This entry collects bulk modulus and formation energy of 10 crystals that contain tungsten. We calculated everything with PET-OMat-S, using UPET.

| crystal | bulk modulus (GPa) | formation energy (eV/atom) |
|---|---|---|
| CrW2MoC4 (Cm) | 344 | −0.1149 |
| W5Mo2 (Fmmm) | 280 | −0.0047 |
| V3Ir4W (Imm2) | 275 | −0.4207 |
| NiPtW (Imm2) | 269 | −0.2381 |
| NbW2C3 (P-6m2) | 257 | −0.0484 |
| ZrTa2CrW2 (C2/m) | 208 | 0.1585 |
| PdWGe (P-62m) | 198 | 0.1374 |
| Pd7W (Fm-3m) | 197 | −0.0187 |
| TiVW (Imma) | 170 | 0.0017 |
| Al4W4Bi3Sb (Imm2) | 130 | 0.4061 |

Of all crystals in the table, CrW2MoC4 has the highest bulk modulus (344 GPa) and Al4W4Bi3Sb the lowest bulk modulus (130 GPa). In most cases the crystal with the higher bulk modulus has the lower formation energy.

Compare CrW2MoC4 with V3Ir4W: bulk modulus is 344 GPa and 275 GPa, formation energy is −0.1149 eV/atom and −0.4207 eV/atom. So CrW2MoC4 has the higher bulk modulus but the higher formation energy. Same story for W5Mo2 versus NiPtW. The bulk modulus of W5Mo2 is higher, 280 GPa compared with 269 GPa, but its formation energy is higher, at −0.0047 eV/atom against −0.2381 eV/atom for NiPtW. The bulk modulus of W5Mo2 (280 GPa) is almost that of V3Ir4W (275 GPa), while the formation energy is −0.0047 eV/atom for W5Mo2 and −0.4207 eV/atom for V3Ir4W.